## The calculated ionisation energy, minimum direct gap and electron affinity of a set of films with (001) faces that contain germanium

Here are 11 films with (001) faces that contain germanium, each with its ionisation energy, minimum direct gap and electron affinity as calculated using PBE in GPAW.

| crystal | crystal structure | film | ionisation energy (eV) | minimum direct gap (eV) | electron affinity (eV) |
|---|---|---|---|---|---|
| GeSn(001) | Pmma | 6.3 Å, H-capped | 5.0 | 0.591 | 4.4 |
| Si2Ge3O10(001) | – | 7 Å, Si at the surface | 7.6 | 0.611 | 7.0 |
| Ge2Sn3O10(001) | – | 8 Å, Ge at the surface | 7.4 | 0.633 | 6.9 |
| GeSnO4(001) | P2_1/c | 5.0 Å | 7.4 | 1.011 | 6.4 |
| Ge(001) | diamond | 8.5 Å, H-capped | 4.9 | 1.061 | 3.8 |
| Si2Ge(001) | C2/c | 6.5 Å, H-capped | 4.7 | 1.220 | 3.6 |
| Hf2Ge3O10(001) | – | 7 Å, Hf at the surface | 3.8 | 1.385 | 2.4 |
| Al4GeO8(001) | C2/m | 15.2 Å | 6.6 | 1.914 | 4.7 |
| Si3Ge2(001) | C2/m | 5.4 Å, H-capped | 5.3 | 2.119 | 3.2 |
| MgGeO3(001) | C2/m | 11.9 Å | 7.2 | 2.506 | 4.7 |
| ZrGeO4(001) | – | 11 Å, O at the surface | 7.5 | 3.662 | 3.9 |

As a loose trend, the ionisation energy is higher in those crystals whose electron affinity is larger. The trend is not without exceptions. The electron affinity of Al4GeO8(001) is larger than that of ZrGeO4(001), 4.7 eV compared with 3.9 eV, but the ionisation energy of Al4GeO8(001) is lower: 6.6 eV against 7.5 eV. The same thing happens with Ge(001) and Si3Ge2(001), whose electron affinities are 3.8 eV and 3.2 eV respectively. Despite the larger electron affinity, Ge(001) ends up with an ionisation energy of 4.9 eV, which is lower than the 5.3 eV of Si3Ge2(001). Si2Ge3O10(001) has the highest ionisation energy in the table, 7.6 eV, and Hf2Ge3O10(001) the lowest ionisation energy, 3.8 eV.